The table gives the density, volume per atom and density of states at the Fermi level calculated for 9 crystals of two elements. The calculations were performed with the unnamed code at the PBE level.

| crystal | density (g/cm³) | volume per atom (Å³) | DOS at the Fermi level (states/eV per atom) |
|---|---|---|---|
| ZrTi2 (I4/mmm) | 5.4 | 19.331 | 1.756 |
| Si9Pb (R3m) | 3.5 | 22.093 | 0.124 |
| AuSn (NiAs type) | 11.0 | 23.875 | 0.329 |
| InSb (Immm) | 7.0 | 28.197 | 0.422 |
| NiB (Cmcm) | 7.1 | 8.091 | 0.279 |
| YB6 (Pm-3m) | 3.7 | 9.828 | 0.123 |
| ScP (rock salt) | 3.4 | 18.740 | 0.127 |
| Fe4Ni (C2/m) | 8.1 | 11.598 | 0.849 |
| SiC (rock salt) | 4.0 | 8.334 | 0.163 |

Among the crystals considered, AuSn has the highest density, at 11.0 g/cm³, while the lowest density, 3.4 g/cm³, is obtained for ScP. In most cases, the density of states at the Fermi level is higher where the density is higher. This tendency does not hold for AuSn and ZrTi2. Although AuSn has the higher density of the two (11.0 g/cm³ against 5.4 g/cm³), its density of states at the Fermi level, 0.329 states/eV per atom, is lower than that of ZrTi2, 1.756 states/eV per atom.